A look at volume per atom and density in crystals of three elements

For 12 crystals of three elements, we calculated the volume per atom and density. The calculations used PBE and were carried out in VASP. The calculations did not produce the mean atomic mass. It follows from the formula of each crystal.

```
crystal,volume per atom (Å³),density (g/cm³),mean atomic mass (u)
Na3CoMo (Pm-3m),37.8,2.0,45
ZnH2I4 (P1),36.4,3.8,82
HfBe2Si2 (P4/mmm),25.4,3.3,51
YGa3Te (P4mm),25.0,5.7,85
ZnCd2S3 (P6_3mc),24.1,4.4,64
ZnAg3Sb (Pm-3m),22.9,7.4,102
Cd3SnS4 (I4/mmm),21.8,5.6,73
Zn4SeS3 (Cmm2),21.0,4.3,55
AlB2Sb3 (C2/m),20.6,5.6,69
Mg4CdS3 (Im-3m),19.1,3.3,38
Be3AuSn (Pm-3m),19.0,6.0,69
ZrPd3Ge2 (P-3m1),16.5,9.3,93
```

As a rule, the density is higher where the mean atomic mass is higher. Compare ZnH2I4 with AlB2Sb3. The mean atomic mass is 82 u for ZnH2I4 and 69 u for AlB2Sb3. The density is 3.8 g/cm³ for ZnH2I4 and 5.6 g/cm³ for AlB2Sb3. So ZnH2I4 has the higher mean atomic mass but the lower density. ZnH2I4 is built from heavier atoms than AlB2Sb3. Even so, its density is lower. Each atom in ZnH2I4 has 36.4 Å³ of room, while in AlB2Sb3 it has only 20.6 Å³. Because density is mass per volume, the looser packing decides the outcome. Of all the crystals here, ZrPd3Ge2 has the highest density, at 9.3 g/cm³. Na3CoMo has the lowest, at 2.0 g/cm³.